**Single layers: maximum atomic spin moment and band gap**

For this table we took 6 single layers and ran RPBE calculations in GPAW to get their maximum atomic spin moment and band gap. All the crystal structures had been relaxed beforehand with PBEsol, and those were the structures the calculations used.

| crystal | max. spin moment of an atom (μB) | band gap (eV) |
|---|---|---|
| CrGeTe3 | 2.82 | 0.283 |
| CrSiTe3 | 2.83 | 0.438 |
| VTe2 | 0.74 | 0.000 |
| TiNiBr2O2 | 1.47 | 0.214 |
| CrTe2 | 2.47 | 0.000 |
| CrSnTe3 | 2.83 | 0.222 |

On the whole, band gap and maximum atomic spin moment moved together here. Where the band gap was larger, the maximum atomic spin moment was mostly larger. Take CrGeTe3 and CrSnTe3. CrGeTe3 had a larger band gap (0.283 eV vs. 0.222 eV) but a smaller maximum atomic spin moment (2.82 μB vs. 2.83 μB), which went against the trend.